Below you'll find minimum direct gaps of 11 crystals that contain gallium, as calculated with DD-PBE0 in VASP 6.6.1. The crystal structures had been relaxed with r2SCAN before these calculations. Mean atomic mass in the table comes from the formula, not from the calculations.

| crystal | minimum direct gap (eV) | mean atomic mass (u) |
|---|---|---|
| Al2Ga2SbAs3 (Amm2) | 0.63 | 67.5 |
| Al2Ga2SbP3 (Amm2) | 0.76 | 51.0 |
| GaAlSb2 (Pmn2_1) | 0.88 | 85.1 |
| Al2GaSb3 (I-4m2) | 1.00 | 81.5 |
| Al4GaSb5 (I-4) | 1.61 | 78.6 |
| Al2GaAs3 (I-4m2) | 1.78 | 58.1 |
| GaAlP2 (Pmn2_1) | 2.24 | 39.7 |
| Al4GaAs5 (I-4) | 2.34 | 55.2 |
| Al4GaP5 (I-4) | 2.79 | 33.3 |
| GaAlN2 (Pmn2_1) | 4.67 | 31.2 |
| Al4GaN5 (I-4) | 5.48 | 24.8 |

Of all entries, Al4GaN5 shows the largest minimum direct gap, 5.48 eV, and Al2Ga2SbAs3 the smallest, 0.63 eV. Mostly, the crystals with a larger minimum direct gap show a lower mean atomic mass. Against the tendency, Al4GaSb5 and Al2Ga2SbP3 stand the other way round in mean atomic mass: Al4GaSb5 has the larger minimum direct gap (1.61 eV vs. 0.76 eV), but a mean atomic mass of 78.6 u, which is higher than 51.0 u. The 5 crystals that contain antimony have a mean minimum direct gap of 0.98 eV, the others one of 3.22 eV. The minimum direct gap goes down steadily along Al4GaN5 5.48 eV, Al4GaP5 2.79 eV, Al4GaAs5 2.34 eV, Al4GaSb5 1.61 eV, as one element moves down its group.